## Volume per atom and density of crystals that contain lithium

The table below covers 14 crystals that contain lithium. The volume per atom and density in it were calculated with PBE, using VASP. The mean atomic mass isn't something we calculated. It follows directly from the formula.

| crystal | structure | volume per atom (Å³) | density (g/cm³) | mean atomic mass (u) |
|---|---|---|---|---|
| Li2WN2 | I4/mmm | 8.2 | 9.09 | 45.1 |
| LiO | P6_3/mmc | 8.3 | 2.30 | 11.5 |
| LiF | Imm2 | 10.8 | 1.99 | 13.0 |
| Li2AlO2 | Amm2 | 11.2 | 2.17 | 14.6 |
| LiC2 | Cmmm | 13.2 | 1.30 | 10.3 |
| LiOs | R-3m | 13.8 | 11.88 | 98.6 |
| Li2MgH | P3m1 | 16.1 | 1.01 | 9.8 |
| Li7Si | Im-3m | 16.2 | 0.98 | 9.6 |
| Li5SbO | P4/mmm | 17.1 | 2.40 | 24.6 |
| LiP3 | Fdd2 | 18.9 | 2.19 | 25.0 |
| Li3ReBi | R-3c | 20.6 | 6.71 | 83.2 |
| LiSb3 | Cu3Au type | 25.5 | 6.05 | 93.1 |
| LiSe6 | P6/mmm | 32.3 | 3.53 | 68.7 |
| KLi | Fd-3m | 41.6 | 0.92 | 23.0 |

A crystal with a higher density here usually also has a higher mean atomic mass, though it isn't a strict rule. Not every crystal fits, though. LiO has a density of 2.30 g/cm³ against 0.92 g/cm³ for KLi, but its mean atomic mass, at 11.5 u, is lower than the 23.0 u of KLi.

Although the atoms of KLi are heavier, it is the less dense of the two. The reason is that they take up more room: 41.6 Å³ per atom against 8.3 Å³ for LiO, and density is mean atomic mass divided by volume per atom. Likewise for Li2WN2 and LiSb3: Li2WN2 comes with the higher density (9.09 g/cm³ versus 6.05 g/cm³), and still the mean atomic mass of Li2WN2 is lower than that of LiSb3, 45.1 u as opposed to 93.1 u. For LiSb3, the atoms are heavier than for Li2WN2, yet the density is lower. Since density is mean atomic mass over volume per atom, the larger volume per atom of LiSb3 (25.5 Å³ compared with 8.2 Å³) accounts for this. For density, the two ends are LiOs at 11.88 g/cm³ and KLi at 0.92 g/cm³.